Crystals of space group P-6m2 that contain nitrogen: Poisson's ratio, lattice parameter a and maximum zone-centre phonon frequency without LO shift

The values in the table come from MACE-MPA-0 calculations in MACE 0.3.16 and give the Poisson's ratio, lattice parameter a and maximum zone-centre phonon frequency without LO shift of 9 crystals of space group P-6m2 that contain nitrogen. The mean atomic mass in the table is not a result of the calculations but follows from the formula.

| crystal | Poisson's ratio | a (Å) | max. phonon at Γ, no LO shift (cm⁻¹) | mean atomic mass (u) |
|---|---|---|---|---|
| TaCrMo2N4 | 0.3129 | 2.859 | 553 | 60.11 |
| TaNb4N5 | 0.3116 | 2.964 | 560 | 62.26 |
| Ta3Nb5N8 | 0.3116 | 2.969 | 568 | 69.96 |
| NbCrMo2N4 | 0.3040 | 2.845 | 583 | 49.10 |
| VMo2N3 | 0.3007 | 2.818 | 633 | 47.48 |
| VCrMo2N4 | 0.2929 | 2.784 | 562 | 43.86 |
| NbMo3N4 | 0.2878 | 2.871 | 609 | 54.60 |
| Zr2TaNbN4 | 0.2813 | 3.101 | 623 | 64.04 |
| TaNb5N6 | 0.2769 | 3.031 | 621 | 60.79 |

The Poisson's ratio is highest for TaCrMo2N4, at 0.3129, and lowest for TaNb5N6, at 0.2769. On the whole, the maximum zone-centre phonon frequency without LO shift falls as the Poisson's ratio rises, with some exceptions. An exception is NbCrMo2N4: its Poisson's ratio of 0.3040 is higher than that of VCrMo2N4 (0.2929), while its maximum zone-centre phonon frequency without LO shift of 583 cm⁻¹ is higher than that of VCrMo2N4 (562 cm⁻¹). The Poisson's ratio increases steadily along VCrMo2N4 0.2929, NbCrMo2N4 0.3040, TaCrMo2N4 0.3129, where one element moves down its group of the periodic table.